The table lists the degree of spin polarisation near the Fermi level and maximum zone-centre phonon frequency without LO shift of 6 crystals that contain germanium, calculated with PBEsol in Quantum ESPRESSO.

\begin{tabular}{lrrr}
\hline
crystal & structure & degree of spin polarisation (\%) & max. phonon at Γ, no LO shift (cm⁻¹) \\
\hline
CoGe & CsCl type & 47 & 182.0 \\
RuGe2 & I4/mmm & 21 & 237.8 \\
MnRh2Ge & Heusler & 10 & 247.8 \\
Ir2SiGe & Heusler & 14 & 248.4 \\
Co2NiGe & Heusler & 57 & 266.1 \\
HfVGe2 & P4/mmm & 38 & 281.7 \\
\hline
\end{tabular}

Comparing degree of spin polarisation near the Fermi level with maximum zone-centre phonon frequency without LO shift across the table reveals no clear trend.